Crystals that contain scandium, with calculated maximum zone-centre phonon frequency without LO shift and density

Listed below are 9 crystals that contain scandium with their maximum zone-centre phonon frequency without LO shift and density, as calculated with SevenNet-l3i5 in SevenNet.

| crystal | structure | max. phonon at Γ, no LO shift (cm⁻¹) | density (g/cm³) |
|---|---|---|---|
| ScAlGa2O6 | Cm | 745.6 | 4.5 |
| Y2Sc3AlN6 | P3m1 | 683.4 | 4.8 |
| Y2ScAlO6 | P4/mmm | 791.6 | 4.9 |
| ScZrTaO6 | P4_2nm | 785.3 | 6.1 |
| Sc2AlIn3N6 | P2/m | 621.5 | 6.4 |
| Ba2ScTaO6 | Pmm2 | 716.8 | 6.8 |
| Ba2ScTaO6 | P4/mmm | 715.9 | 6.8 |
| ScTiBi2O6 | R3 | 556.6 | 7.5 |
| ScMnBi2O6 | R3 | 586.2 | 7.5 |

Crystals with a higher density tended to have a lower maximum zone-centre phonon frequency without LO shift. An exception was Y2ScAlO6: its density of 4.9 g/cm³ was higher than the 4.5 g/cm³ of ScAlGa2O6, yet its maximum zone-centre phonon frequency without LO shift, 791.6 cm⁻¹, was higher than that of ScAlGa2O6, 745.6 cm⁻¹.

Some of these crystals exist only on paper, and calculations of this kind did not show whether all of them can be made.